### Mean nearest-neighbour distance, surface energy, density of states near the Fermi level and work function across a set of films that contain nickel

The table lists mean nearest-neighbour distance, surface energy, density of states near the Fermi level and work function for 10 films that contain nickel. All values were calculated with PBE in GPAW.

```
crystal          crystal structure    film  mean nearest-neighbour distance (Å)  surface energy (J/m²)  DOS within 0.2 eV of the Fermi level (states/eV per atom)  work function (eV)
Co2NiSi6(11-20)              P-3m1   3.8 Å                                 2.30                  1.500                                                        0.5               4.686
Ni4Mo(110)                    I4/m   4.1 Å                                 2.46                  2.500                                                        1.4               4.631
Fe2NiCu(110)                P4/mmm   5.4 Å                                 2.47                  2.052                                                        0.9               4.507
NiPd2RuGe2(001)              P-4m2  19.5 Å                                 2.48                  1.156                                                        0.9               4.638
ZrNiGe2(100)                Pmn2_1   7.9 Å                                 2.50                  1.218                                                        0.5               4.069
LiAl2Ni(110)               Heusler   6.2 Å                                 2.53                  1.227                                                        0.4               3.881
Ta2Ni(101)                  I4/mcm   7.7 Å                                 2.54                  2.735                                                        1.2               4.301
Al2Ni(001)                    Immm  12.0 Å                                 2.56                  1.563                                                        0.5               4.107
Al5Ni(100)                    C2/m  13.3 Å                                 2.59                  0.800                                                        0.5               4.108
Al3Ni(111)              Cu3Au type  11.1 Å                                 2.61                  0.622                                                        0.4               4.076
```

- For Co2NiSi6(11-20), the work function is 4.686 eV. No other crystal in the table reaches this value. At the other end, LiAl2Ni(110) has the smallest work function, 3.881 eV.
- Crystals with a larger work function mostly have a smaller mean nearest-neighbour distance.
- Al5Ni(100) and ZrNiGe2(100) are an example of an exception. Although the work function of Al5Ni(100) is larger, at 4.108 eV against 4.069 eV, its mean nearest-neighbour distance is larger, at 2.59 Å against 2.50 Å.